Table of minimum optical phonon frequency, Young's modulus, bulk modulus and mean nearest-neighbour distance for crystals of three elements

Calculations with PET-OMat-S+D3(BJ) in UPET give the minimum optical phonon frequency, Young's modulus, bulk modulus and mean nearest-neighbour distance of the 11 crystals of three elements listed below.

| crystal | structure | min. optical phonon at Γ (cm⁻¹) | Young's modulus (GPa) | bulk modulus (GPa) | mean nearest-neighbour distance (Å) |
|---|---|---|---|---|---|
| Ga8TeSe7 | P3m1 | 12 | 44.70 | 30.5 | 2.479 |
| W2TeSe3 | Pmm2 | 21 | 84.36 | 53.3 | 2.567 |
| GaInS2 | P-3m1 | 22 | 47.42 | 33.1 | 2.446 |
| K5Sr2As3 | I4/mmm | 39 | 29.47 | 19.6 | 3.333 |
| InBiS3 | R3m | 46 | 43.48 | 40.0 | 2.668 |
| Sc4Te3S3 | Cm | 48 | 57.03 | 38.3 | 2.668 |
| ZnCdCl4 | C2/m | 55 | 26.38 | 22.2 | 2.513 |
| Hf3Se5S | Cm | 57 | 68.06 | 39.2 | 2.619 |
| WSnO5 | C2 | 96 | 178.12 | 129.2 | 1.927 |
| HfSeS | P3m1 | 100 | 69.60 | 40.7 | 2.582 |
| Ca6GeO8 | Fm-3m | 132 | 177.04 | 109.0 | 2.184 |

As a rule, though not without exceptions, a higher Young's modulus goes with a higher bulk modulus in this table. The tendency does not hold for GaInS2 and InBiS3. The Young's modulus of GaInS2 is higher (47.42 GPa against 43.48 GPa), but its bulk modulus is lower (33.1 GPa against 40.0 GPa).